## Point defects in crystals that contain sulfur, calculated change in volume per atom and distance to the site's neighbours

Each row gives change in volume per atom and distance to the site's neighbours for one of 11 point defects in crystals that contain sulfur. The numbers were calculated with LDA, using SIESTA 5.4.2.

```
crystal   crystal structure                                                                defect  change in volume (%)  mean distance to neighbours (Å)
W2Te2SeS               P3m1                                                                25% Sb                −0.718                             2.83
ZrMoS4                P-6m2                                            Ti-doped, cell of 24 atoms                −1.929                             2.41
NbW3S8                 Imm2                                                              6.25% Cl                 0.266                             2.46
PtTeS                  P3m1                                                              16.7% Sb                 3.789                             2.64
GaS                P6_3/mmc                                                                 25% C                −8.321                             2.14
CdS                wurtzite  P-doped, +0.75% biaxial strain in the (0001) plane, cell of 36 atoms                 0.016                             2.49
NbSnS2             P6_3/mmc                                                                 25% O                −8.319                             2.18
TiS               NiAs type                                                              12.5% Se                 2.191                             2.52
Ge4Se3S                  Pm                                                              8.33% Bi                 1.080                             2.80
TaMoSeS3               P3m1                                                              8.33% As                 0.163                             2.53
Pb4Se3S                Pmm2                                                               16.7% I                 3.673                             3.17
```

The largest distance to the site's neighbours in the table belongs to Pb4Se3S with 16.7% I, at 3.17 Å. The smallest belongs to GaS with 25% C, at 2.14 Å. The change in volume per atom tends to follow the distance to the site's neighbours. Higher values of one mostly come with higher values of the other. W2Te2SeS with 25% Sb breaks the pattern when set beside TiS with 12.5% Se. Its distance to the site's neighbours is larger (2.83 Å against 2.52 Å). Its change in volume per atom, however, is smaller (−0.718 % against 2.191 %). The mean distance to the site's neighbours is 2.83 Å for the 4 crystals that contain selenium. It is 2.41 Å for all other entries.